Computed ionisation energy, electron affinity and band gap of films with (11-20) faces

Here are 8 films with (11-20) faces with their ionisation energy, electron affinity and band gap, calculated with HSE06@PBE using GPAW 26.7.0. Relaxation of the structures was done earlier, with PBE.

```
crystal           crystal structure    film  ionisation energy (eV)  electron affinity (eV)  band gap (eV)
Al2CS(11-20)                   P3m1   3.5 Å                    5.82                    3.12          2.704
AlSb(11-20)                wurtzite   4.4 Å                    5.67                    3.52          2.147
MgCd2SeS2(11-20)               P3m1   4.2 Å                    6.83                    3.52          3.302
ZnSe(11-20)                wurtzite   8.1 Å                    6.55                    3.56          2.994
AlGa2As2P(11-20)               P3m1   8.0 Å                    5.64                    3.81          1.829
GaInP2(11-20)                  P3m1   6.1 Å                    5.95                    4.19          1.761
Cd5SeS4(11-20)                  R3m   8.5 Å                    6.58                    4.19          2.389
AlInO3(11-20)                   R3c  10.4 Å                    7.86                    4.65          3.209
```

The highest ionisation energy belongs to AlInO3(11-20) (7.86 eV), while AlGa2As2P(11-20) has the lowest (5.64 eV). Crystals with a larger band gap mostly have a higher ionisation energy as well, though not in every case. Against this, AlSb(11-20) has a larger band gap than GaInP2(11-20) (2.147 eV against 1.761 eV), while its ionisation energy is lower: 5.67 eV against 5.95 eV.